The table below lists the longitudinal speed of sound, shear modulus and bulk modulus of 11 crystals that contain tantalum, all calculated with EAM in LAMMPS.

| crystal | longitudinal speed of sound (km/s) | shear modulus (GPa) | bulk modulus (GPa) |
|---|---|---|---|
| Ta8Ni3Pt (I4_122) | 3.9 | 52 | 167.38 |
| Ta2CoW (Heusler) | 3.9 | 54 | 168.46 |
| Ta8Ni3Pt (Ibam) | 3.9 | 54 | 169.95 |
| Ta8Pt (I4/mmm) | 4.0 | 64 | 190.95 |
| Ta3W (P4/mmm) | 4.3 | 82 | 216.97 |
| TiTaMo2 (P4mm) | 5.4 | 85 | 198.84 |
| Ta2W2Mo (Fmm2) | 4.9 | 106 | 249.86 |
| Ta2W3Mo (Cmm2) | 4.9 | 113 | 258.64 |
| TaW2Mo (P4mm) | 5.1 | 120 | 260.59 |
| TaW6Mo (P2/m) | 5.2 | 140 | 287.01 |
| TaW7 (P2/m) | 5.1 | 145 | 294.35 |

Averaged over the 5 crystals that contain molybdenum, the longitudinal speed of sound is 5.1 km/s, against 4.2 km/s for the remaining crystals. As a rule, the longitudinal speed of sound and the shear modulus rise together here, although the rule need not hold for every pair. A case that runs against it is TiTaMo2, whose longitudinal speed of sound of 5.4 km/s exceeds the 5.1 km/s of TaW2Mo, while its shear modulus of 85 GPa is lower than the value for TaW2Mo, 120 GPa.